For 13 sheets that contain sulfur, the electron affinity, ionisation energy and minimum direct gap were calculated with PBE+rVV10L using VASP, and the results are collected in the table below. Structural relaxation was done beforehand, with PBE+D3(BJ).

| crystal | form | electron affinity (eV) | ionisation energy (eV) | minimum direct gap (eV) |
|---|---|---|---|---|
| ZrHf2S6 | 2 layers | 5.3 | 6.4 | 1.2 |
| Hf2Se3S | 3 layers | 5.1 | 5.6 | 0.5 |
| PtSeS | single layer | 4.4 | 5.9 | 1.7 |
| GaS | single layer | 3.8 | 6.3 | 2.7 |
| WMoS4 | single layer | 4.0 | 5.8 | 1.8 |
| WS3 | 2 layers | 4.8 | 5.8 | 1.1 |
| Al2SeS | single layer | 4.0 | 6.0 | 2.7 |
| Sn3Se4S2 | 2 layers | 5.3 | 6.0 | 0.7 |
| ZrHfS4 | single layer | 5.3 | 6.4 | 1.1 |
| ZrS2 | single layer | 5.3 | 6.4 | 1.7 |
| HfSeS | 4 layers | 5.1 | 5.7 | 1.5 |
| BiSbS3 | single layer | 4.9 | 6.2 | 1.4 |
| Ti2SeS3 | single layer | 5.9 | 6.3 | 0.5 |

As the minimum direct gap becomes larger, the electron affinity mostly becomes smaller, with some exceptions. Compare ZrS2 with WS3: ZrS2 has the larger minimum direct gap (1.7 eV against 1.1 eV) but the larger electron affinity (5.3 eV against 4.8 eV).